The ionisation energy and electron affinity of 11 films that contain selenium are given in the table below. None of these values is measured: each was calculated with r2SCAN in VASP.

| crystal | crystal structure | film | ionisation energy (eV) | electron affinity (eV) |
|---|---|---|---|---|
| ZnHgTeSe(11-20) | R3m | 6.4 Å | 5.492 | 4.004 |
| InAgSe2(11-20) | R-3m | 3.9 Å | 6.199 | 3.457 |
| NaInSe2(11-20) | R-3m | 6.0 Å | 4.911 | 3.513 |
| NaLuSeS(110) | I4_1md | 11.9 Å | 5.142 | 2.617 |
| MgZnSe2(11-20) | P3m1 | 6.2 Å | 6.217 | 3.168 |
| HgSe(110) | zinc blende | 17.4 Å | 5.472 | 5.158 |
| CdSe(110) | zinc blende | 8.7 Å | 6.002 | 4.224 |
| Cd2Hg2Te3Se(11-20) | R3m | 6.9 Å | 5.378 | 4.124 |
| CdSn4Se5(100) | I4/m | 14.0 Å | 4.328 | 3.844 |
| Cd2TeSe(100) | Pmn2_1 | 4.5 Å | 5.818 | 3.484 |
| Mg2SeS(110) | P4/mmm | 10.6 Å | 5.749 | 2.667 |

In this table there is no clear relationship between the electron affinity and the ionisation energy. For the 3 crystals that contain mercury, the average electron affinity comes to 4.429 eV, against 3.372 eV for the remaining crystals. With nearly equal electron affinity, 3.457 eV for InAgSe2(11-20) and 3.513 eV for NaInSe2(11-20), the two crystals still have a clearly different ionisation energy, 6.199 eV and 4.911 eV. HgSe(110) comes out with the largest electron affinity in the table, 5.158 eV, whilst NaLuSeS(110) has the smallest electron affinity, 2.617 eV.